PBEsol calculations in the unnamed plane-wave code supply the change in volume per atom and substitution energy for the 10 point defects in crystals that contain cadmium of this table.

| crystal | crystal structure | defect | change in volume (%) | substitution energy (eV) |
|---|---|---|---|---|
| CdSnSb2 | R3m | P-doped, cell of 28 atoms | -2.025 | 0.297 |
| CdTe | wurtzite | S-doped, cell of 36 atoms | -1.755 | -0.327 |
| ZnCdTeSe | Cm | Cu-doped, cell of 24 atoms | -1.564 | 1.041 |
| Cd5HgO6 | C2/m | Ga-doped, cell of 36 atoms | -0.829 | -1.676 |
| Zn2Cd2HgS5 | R3m | Cu-doped, cell of 40 atoms | -0.756 | 1.736 |
| MnCdTe2 | Cm | Br-doped, cell of 32 atoms | -0.335 | 0.312 |
| Cd3Te2Se | C2 | As-doped, cell of 24 atoms | -0.265 | 1.537 |
| Cd2TeS | P3m1 | In-doped, +3% biaxial strain in the (0001) plane, cell of 36 atoms | 0.191 | 0.426 |
| ZnCdSi2As4 | I-4 | Au-doped, cell of 64 atoms | 0.301 | 1.077 |
| ZnCdTe2 | P3m1 | Sb-doped, cell of 48 atoms | 1.264 | 2.287 |

A larger change in volume per atom mostly goes with a higher substitution energy. One exception is In-doped Cd2TeS. It has a larger change in volume per atom than Cu-doped Zn2Cd2HgS5, 0.191 % against -0.756 %, but a lower substitution energy, 0.426 eV against 1.736 eV. Energies are for neutral defects and refer to the pure elements as the source and sink of atoms.